For 12 crystals of space group P6_322 we ran SevenNet-0 calculations in SevenNet 0.13.0. The table shows the resulting mean nearest-neighbour distance and density. The mean atomic mass in the table is not a calculated result. It follows directly from the formula.

| crystal | mean nearest-neighbour distance (Å) | mean atomic mass (u) | density (g/cm³) |
|---|---|---|---|
| Zr3O | 2.2893 | 72 | 6.58 |
| Zr3N | 2.2781 | 72 | 6.51 |
| Zr3C | 2.3087 | 71 | 6.18 |
| Y3O | 2.4362 | 71 | 5.10 |
| Nb3CoS6 | 2.3805 | 53 | 5.19 |
| SnO2 | 1.9490 | 50 | 3.39 |
| Co3N | 1.8771 | 48 | 8.12 |
| Ni3N | 1.8803 | 48 | 8.00 |
| Fe3N | 1.9047 | 45 | 7.44 |
| GeO2 | 1.7460 | 35 | 3.19 |
| Mg3N | 2.2015 | 22 | 2.27 |
| SiO2 | 1.6196 | 20 | 2.04 |

Crystals with a larger mean nearest-neighbour distance tend to have a higher mean atomic mass as well, though not in every case. The tendency does not hold for Mg3N and Co3N. The mean nearest-neighbour distance of Mg3N is 2.2015 Å and that of Co3N is 1.8771 Å, but the mean atomic mass of Mg3N (22 u) is lower than that of Co3N (48 u).